The following table gives the band gaps for 6 crystals with the half-Heusler structure. The values are results of rSCAN calculations run in VASP 6.6.1. Structural relaxation had been performed separately, with PBE, before the values reported here were computed. The column for mean atomic mass requires no calculation, since it is determined by the chemical formula.

```
crystal  band gap (eV)  mean atomic mass (u)
ScHF              0.00                    22
YHF               0.00                    36
InHF              0.00                    45
ZrCoSb            1.19                    91
ZrPtSi            1.47                   105
ZrCoBi            1.11                   120
```

A comparison of group means shows that the 3 crystals that contain zirconium average 1.26 eV in band gap, and the others 0.00 eV. The mean atomic mass and the band gap show a broad tendency to go together. Crystals with a higher mean atomic mass mostly also have a larger band gap. The trend does not hold for all pairs. The mean atomic mass of ZrCoBi is higher than that of ZrCoSb (120 u against 91 u), but its band gap is smaller (1.11 eV against 1.19 eV).